**Calculated volume per atom and formation energy: crystals of space group P-6m2**

Below are volume per atom and formation energy for 8 crystals of space group P-6m2. The values were computed with WC, using GPAW 26.7.0. Mean atomic mass: from the formula, not from the calculations.

```
crystal    mean atomic mass (u)  volume per atom (Å³)  formation energy (eV/atom)
InAgSn2                  115.03                  25.3                        0.04
SiGe                      50.36                  21.4                        0.03
TaWMo2P4                  85.07                  17.9                       -0.08
TiMoGe2                   72.27                  15.6                       -0.31
TiMoSi2                   50.00                  14.6                       -0.42
LaAlGa                    78.54                  24.0                       -0.59
Sr2Au2AsP                112.51                  23.5                       -0.94
TiTa2CN2                  74.97                  10.6                       -1.04
```

As a tendency, mean atomic mass is higher in crystals whose volume per atom is larger. SiGe and TiTa2CN2 depart from this. The volume per atom of SiGe is larger (21.4 Å³ against 10.6 Å³), but its mean atomic mass is lower (50.36 u against 74.97 u). Mean volume per atom: 13.6 Å³ for the 3 crystals that contain titanium, 22.4 Å³ for the rest. The largest volume per atom belongs to InAgSn2, at 25.3 Å³. The smallest belongs to TiTa2CN2, at 10.6 Å³.